The table lists maximum atomic spin moment and gap between filled and empty levels for 9 point defects in crystals that contain arsenic. All values were calculated with mBJ in VASP. The crystal structures were relaxed beforehand with PBEsol, a different method.

| crystal | crystal structure | defect | max. spin moment of an atom (μB) | gap between filled and empty levels (eV) |
|---|---|---|---|---|
| YAsO4 | I4_1/amd | Y interstitial, cell of 37 atoms | 0.17 | 1.0 |
| Al2AsP | R3m | As interstitial, cell of 29 atoms | 0.23 | 0.3 |
| Na3AsSe3 | P2_13 | I-doped, cell of 28 atoms | 0.38 | 1.3 |
| TiCoAs | half-Heusler | Ti vacancy, cell of 23 atoms | 0.84 | 0.0 |
| SrCaAsI | Pmm2 | 12.5% Ag, +1% biaxial strain in the (001) plane | 0.17 | 0.2 |
| Mg2AsI | P3m1 | I vacancy, cell of 35 atoms | 0.07 | 0.9 |
| Al4AsP3 | Cm | As vacancy, cell of 31 atoms | 0.04 | 0.7 |
| Mg2HfSiAs4 | I-4 | Al-doped, cell of 32 atoms | 0.08 | 0.0 |
| AlAs | Cmc2_1 | As vacancy, −1% biaxial strain in the (10-10) plane, cell of 31 atoms | 0.05 | 0.5 |

No clear link between the maximum atomic spin moment and the gap between filled and empty levels appears here.